Computed minimum optical phonon frequency and lattice parameter a for crystals with the half-Heusler structure

This entry gives the calculated minimum optical phonon frequency and lattice parameter a for 6 crystals with the half-Heusler structure, obtained with SCAN in GPAW 26.7.0.

| crystal | min. optical phonon at Γ (cm⁻¹) | a (Å) |
|---|---|---|
| HfNiSi | 247.74 | 5.73 |
| HfNiGe | 202.09 | 5.78 |
| ZrPtGe | 181.06 | 6.12 |
| KNaSe | 125.24 | 7.26 |
| RbNaSe | 92.87 | 7.53 |
| CsNaSe | 79.45 | 7.85 |

No crystal here exceeds CsNaSe in lattice parameter a (7.85 Å), and none falls below HfNiSi (5.73 Å). Sorting the crystals by minimum optical phonon frequency gives exactly the reverse of the order by lattice parameter a. The mean lattice parameter a is 7.55 Å for the 3 crystals that contain selenium and 5.88 Å for all other entries. In the series KNaSe 7.26 Å, RbNaSe 7.53 Å, CsNaSe 7.85 Å, one element moves down its group of the periodic table, and the lattice parameter a rises at each step.